For 12 crystals that contain strontium, r2SCAN calculations in GPAW 26.7.0 yield the volume per atom, shear modulus and bulk modulus shown in the table.

| crystal | volume per atom (Å³) | shear modulus (GPa) | bulk modulus (GPa) |
|---|---|---|---|
| SrB6 (Pm-3m) | 10.505 | 119.69 | 153.3 |
| SrGaGeH (P3m1) | 19.296 | 43.11 | 53.4 |
| SrScGeH (P-6m2) | 21.000 | 31.21 | 54.3 |
| SrCa2AsBr3 (P4/mmm) | 31.643 | 23.56 | 36.1 |
| SrTe (rock salt) | 37.642 | 22.37 | 35.0 |
| Sr3AsBr3 (Pm-3m) | 34.998 | 20.84 | 32.7 |
| Sr2Si (antifluorite) | 37.052 | 19.84 | 31.2 |
| NaSrLiGeS4 (I-4) | 22.338 | 19.03 | 40.4 |
| SrHg (CsCl type) | 31.523 | 17.52 | 32.5 |
| BaSrPb4 (P2/m) | 36.575 | 17.17 | 33.5 |
| SrPb2 (CdI2 type) | 35.011 | 16.24 | 34.0 |
| Cs3Sr (Cu3Au type) | 97.802 | 1.18 | 2.9 |

In general, where the bulk modulus is higher, the volume per atom is smaller. One exception is SrTe compared with SrHg. Its bulk modulus is higher (35.0 GPa against 32.5 GPa), while its volume per atom is larger (37.642 Å³ against 31.523 Å³). Some of these crystals exist only on paper, and calculations of this kind do not show whether all of them can be made.